# Density of states near the Fermi level and substitution energy for a set of arsenic-doped crystals that contain silicon

Each row is one of 16 arsenic-doped crystals that contain silicon. The columns give the density of states near the Fermi level and substitution energy. These were calculated in the unnamed plane-wave code with r2SCAN.

```
crystal	crystal structure	defect	DOS within 0.4 eV of the Fermi level (states/eV per atom)	substitution energy (eV)
NiPdSiGe	Pmn2_1	As-doped, cell of 32 atoms	0.31	0.61
ZrTiSi2	Pmc2_1	As-doped, cell of 32 atoms	0.35	0.19
YSi3	I4/mmm	As-doped, cell of 32 atoms	0.34	-0.06
ZrTi3Si4	Cmc2_1	As-doped, cell of 32 atoms	0.37	0.29
Pt2Si3	P6_3/mmc	As-doped, cell of 40 atoms	0.28	0.56
Co2NiSi6	P-3m1	As-doped, cell of 36 atoms	0.21	1.03
Ti3SiC2	P6_3/mmc	As-doped, cell of 48 atoms	0.31	-0.36
AlCo2Si2	P-3m1	As-doped, cell of 45 atoms	0.30	1.04
MnCo2Si	Heusler	As-doped, cell of 32 atoms	0.29	1.09
YSi2	I4_1/amd	As-doped, cell of 30 atoms	0.41	0.02
MoSiC	I4mm	As-doped, cell of 27 atoms	0.51	-1.93
Y5Si3	P6_3/mcm	As-doped, cell of 32 atoms	0.57	-1.43
TaSiC2	P3m1	As-doped, cell of 48 atoms	0.14	1.58
W3MoSi8	Cmmm	As-doped, cell of 36 atoms	0.12	1.30
HfTiSi2	Pmn2_1	As-doped, cell of 32 atoms	0.33	0.31
Pd2Si	P-62m	As-doped, cell of 27 atoms	0.19	0.61
```

Crystals with a higher substitution energy mostly have a lower density of states near the Fermi level. One exception is As-doped ZrTi3Si4. It has a higher substitution energy than As-doped Ti3SiC2 (0.29 eV against −0.36 eV), but a higher density of states near the Fermi level (0.37 states/eV per atom against 0.31 states/eV per atom). Split the table into the 3 crystals that contain yttrium and the rest. The mean density of states near the Fermi level is 0.44 states/eV per atom for the first group and 0.29 states/eV per atom for the second. Defect energies here are for neutral defects. Atoms come from or go to the pure elements.